For 10 crystals of space group Pmm2, Drude plasma energy and mean nearest-neighbour distance were calculated with r2SCAN using the unnamed plane-wave code. The results are tabulated below.

\begin{tabular}{lrr}
\hline
crystal & Drude plasma energy (eV) & mean nearest-neighbour distance (Å) \\
\hline
WMoC2 & 3.6 & 2.192 \\
WMoSiGe & 3.5 & 2.528 \\
TaMoCN & 2.0 & 2.206 \\
AlCuRh2 & 5.6 & 2.574 \\
CuIrMo2 & 5.3 & 2.685 \\
NiIrSi2 & 4.8 & 2.354 \\
Mo2SiC & 4.4 & 2.280 \\
PtRhMo2 & 6.1 & 2.725 \\
VWSiC & 3.4 & 2.227 \\
TiWSiC & 3.8 & 2.288 \\
\hline
\end{tabular}

A larger mean nearest-neighbour distance generally goes with a higher Drude plasma energy in this set. An exception: the mean nearest-neighbour distance of WMoSiGe is larger than that of Mo2SiC (2.528 Å against 2.280 Å), whereas its Drude plasma energy is lower (3.5 eV against 4.4 eV).

The mean nearest-neighbour distance is larger for VWSiC (2.227 Å) than for WMoC2 (2.192 Å), but the Drude plasma energy is lower for VWSiC (3.4 eV) than for WMoC2 (3.6 eV), so this pair is another exception. Of the crystals listed, PtRhMo2 has the largest mean nearest-neighbour distance (2.725 Å) and WMoC2 the smallest mean nearest-neighbour distance (2.192 Å).